Calculated band gaps of crystals that contain chlorine

The values in this table are calculated band gaps for 12 crystals that contain chlorine, obtained with RPBE as implemented in VASP. The crystal structures were relaxed beforehand with PBEsol. No calculation is needed for the mean atomic mass, which follows from the formula.

```
crystal                structure  band gap (eV)  mean atomic mass (u)
Cs2LiYCl6                  Fm-3m           5.07                    57
Cs2YAgCl6                  Fm-3m           3.99                    68
PbCl2                   fluorite           3.54                    93
LiAgCl2                   P4/mmm           1.51                    46
Ba10P5Br4Cl                 R-3m           1.27                    94
Ba10As5Br4Cl                R-3m           1.19                   105
Cs4NaLiSb2Cl12            I4/mmm           1.13                    62
Ba10Br4N5Cl                 R-3m           1.11                    90
CsTiI2Cl                  P4/mmm           0.00                    94
CsTiICl2                  P4/mmm           0.00                    76
CsTiCl3         cubic perovskite           0.00                    57
Sr2SbCl                   P4/mmm           0.00                    83
```

Sorting the crystals by band gap reveals no clear pattern in the mean atomic mass. Cs4NaLiSb2Cl12 and Ba10Br4N5Cl show that a similar band gap need not mean a similar mean atomic mass. The band gaps are 1.13 eV and 1.11 eV, the mean atomic masses 62 u and 90 u.